The following table presents the mean nearest-neighbour distance, maximum zone-centre phonon frequency without LO shift and elastic constant C11 of 17 crystals that contain silicon, as calculated with MACE-MPA-0 using MACE 0.3.16.

```
crystal         structure  mean nearest-neighbour distance (Å)  max. phonon at Γ, no LO shift (cm⁻¹)  C11 (GPa)
WSiO4               F-43m                                 1.68                                1013.6      69.94
ZrHfSi2O8           I-4m2                                 1.73                                 959.5     367.42
BaSi3GeO9           P-6c2                                 1.73                                1063.1     197.27
VSiO4              I4_1md                                 1.80                                 788.0     442.33
Si3Pb3N8              P-6                                 1.87                                 790.9     100.46
Zr2HfSiO8             I-4                                 1.90                                 773.1     318.26
TaSiC2              P-4m2                                 1.95                                 564.3     260.10
Zr2NbSiC4            P3m1                                 2.05                                 579.1     202.81
Ti3NiSi8            Pm-3m                                 2.35                                 407.1      83.80
Fe4Si3Sn               R3                                 2.35                                 343.0     270.01
NiPtSi              I-4m2                                 2.40                                 314.0     238.47
Ni4Pt3SiGe3          P3m1                                 2.44                                 329.3     196.92
HfNiSi       half-Heusler                                 2.50                                 295.2     255.13
Ru2SiGe            P4/mmm                                 2.56                                 351.6     489.08
MoSiGe               I4mm                                 2.62                                 316.9     381.80
Pt2SiGe            P4/mmm                                 2.65                                 268.9     120.22
CaSiGe                R3m                                 2.67                                 285.6     114.79
```

Crystals with a larger mean nearest-neighbour distance generally have a lower maximum zone-centre phonon frequency without LO shift, although the relation is not strict. A counterexample is provided by Ru2SiGe and NiPtSi. With a mean nearest-neighbour distance of 2.56 Å, Ru2SiGe exceeds the 2.40 Å of NiPtSi in this respect, yet its maximum zone-centre phonon frequency without LO shift is higher: 351.6 cm⁻¹, as opposed to 314.0 cm⁻¹ for NiPtSi. Among the crystals in the table, BaSi3GeO9 has the highest maximum zone-centre phonon frequency without LO shift, at 1063.1 cm⁻¹, and Pt2SiGe has the lowest maximum zone-centre phonon frequency without LO shift, at 268.9 cm⁻¹. A comparison of averages gives a mean maximum zone-centre phonon frequency without LO shift of 919.5 cm⁻¹ for the 5 crystals that contain oxygen, against 403.8 cm⁻¹ for all other entries.